# Computed density, c/a ratio and lattice parameter a for crystals of the CdI2 type

The entries in the table are the density, c/a ratio and lattice parameter a of 12 crystals of the CdI2 type, computed with PBEsol in the unnamed code. No calculation enters the mean atomic mass. It follows from the formula of each crystal.

| crystal | density (g/cm³) | c/a | a (Å) | mean atomic mass (u) |
|---|---|---|---|---|
| ReTe2 | 10.67 | 1.59 | 3.678 | 147.1 |
| PtSe2 | 10.46 | 1.24 | 3.739 | 117.7 |
| PtS2 | 8.95 | 1.23 | 3.560 | 86.4 |
| HfO2 | 8.68 | 1.41 | 3.208 | 70.2 |
| TaS2 | 7.84 | 1.71 | 3.275 | 81.7 |
| TiTe2 | 7.13 | 1.72 | 3.618 | 101.0 |
| PbI2 | 6.65 | 1.52 | 4.439 | 153.7 |
| ZrSe2 | 6.10 | 1.59 | 3.662 | 83.1 |
| ZrS2 | 4.20 | 1.55 | 3.578 | 51.8 |
| TiS2 | 3.70 | 1.62 | 3.298 | 37.3 |
| MgBr2 | 3.66 | 1.61 | 3.767 | 61.4 |
| SiO2 | 3.58 | 1.69 | 2.670 | 20.0 |

Of the crystals listed, PbI2 has the largest lattice parameter a, 4.439 Å, and SiO2 the smallest, 2.670 Å. If the crystals are compared in pairs, the one with the higher mean atomic mass mostly has the larger lattice parameter a too.

The trend does not hold for PtS2 and MgBr2. With 86.4 u, PtS2 has the higher mean atomic mass (against 61.4 u for MgBr2), but its lattice parameter a is smaller: 3.560 Å against 3.767 Å. A further exception is found for TaS2 and ZrS2. The mean atomic mass of TaS2 is higher (81.7 u against 51.8 u), yet its lattice parameter a is smaller (3.275 Å against 3.578 Å).